## Calculated ionisation energy, minimum direct gap and electron affinity for films that contain selenium

9 films that contain selenium with their ionisation energy, minimum direct gap and electron affinity, calculated with HSE06@PBE in GPAW. The structures used had been relaxed with PBE.

```
crystal          crystal structure    film  ionisation energy (eV)  minimum direct gap (eV)  electron affinity (eV)
HgSe(10-10)                 P3_221   8.7 Å                     6.2                    1.881                   4.376
LiSbSe2(010)                P2_1/m  11.5 Å                     5.2                    0.897                   4.314
BiSeCl(010)                   Pnma   6.2 Å                     6.3                    2.190                   4.074
Pb3TeSe2(100)                 Immm   8.9 Å                     4.9                    1.282                   3.620
ZnCdSeS(11-20)                P3m1   4.1 Å                     6.8                    3.435                   3.397
Zn2TeSe(11-20)                P3m1   6.3 Å                     6.2                    2.842                   3.352
BiSb3Te5Se(010)                 Cm   4.3 Å                     5.4                    2.135                   3.308
K2Au2GeSe4(001)               Fddd  11.8 Å                     5.5                    2.497                   3.213
TlAgSe(010)                   Pnma   4.7 Å                     4.6                    1.750                   2.821
```

Ionisation energy and minimum direct gap tend to rise together in this table. For LiSbSe2(010) the ionisation energy is higher than for TlAgSe(010) (5.2 eV, 4.6 eV), but the minimum direct gap is smaller (0.897 eV, 1.750 eV).